In the following table, 11 crystals that contain nitrogen are compared by their volume per atom and formation energy. These values come from calculations with PBE in SIESTA 5.4.2. Unlike the other columns, the mean atomic mass was not calculated in the runs but simply worked out from the formula.

<table>
<tr><th>crystal</th><th>structure</th><th>mean atomic mass (u)</th><th>volume per atom (Å³)</th><th>formation energy (eV/atom)</th></tr>
<tr><td>GeSn2N4</td><td>Pm</td><td>52</td><td>15.573</td><td>0.2326</td></tr>
<tr><td>AlGaAsN</td><td>P-6m2</td><td>46</td><td>17.628</td><td>0.1968</td></tr>
<tr><td>ZnGeN2</td><td>P3m1</td><td>42</td><td>12.119</td><td>-0.1158</td></tr>
<tr><td>Mg2NbBiN4</td><td>I-4m2</td><td>51</td><td>12.546</td><td>-0.4822</td></tr>
<tr><td>ScHf3N</td><td>Cmcm</td><td>119</td><td>18.631</td><td>-0.7718</td></tr>
<tr><td>YAlInN3</td><td>P2_1</td><td>45</td><td>14.686</td><td>-1.0701</td></tr>
<tr><td>Zr7HfC5N3</td><td>Cm</td><td>57</td><td>12.703</td><td>-1.3949</td></tr>
<tr><td>Zr2CN</td><td>R-3m</td><td>52</td><td>12.664</td><td>-1.5162</td></tr>
<tr><td>ScN</td><td>WC type</td><td>29</td><td>11.847</td><td>-1.6733</td></tr>
<tr><td>ZrHf2Ti2N5</td><td>Cm</td><td>61</td><td>11.142</td><td>-1.8927</td></tr>
<tr><td>ZrHf3N4</td><td>Pm-3m</td><td>85</td><td>11.904</td><td>-1.9178</td></tr>
</table>

Crystals with a larger volume per atom mostly have a higher formation energy as well, although this is a tendency and not a strict rule. YAlInN3 and ZnGeN2 go against this tendency. YAlInN3 has the larger volume per atom of the two (14.686 Å³ against 12.119 Å³), but its formation energy (-1.0701 eV/atom) is lower than that of ZnGeN2 (-0.1158 eV/atom). Of the crystals in the table, ScHf3N has the largest volume per atom, at 18.631 Å³, and ZrHf2Ti2N5 has the smallest volume per atom, at 11.142 Å³.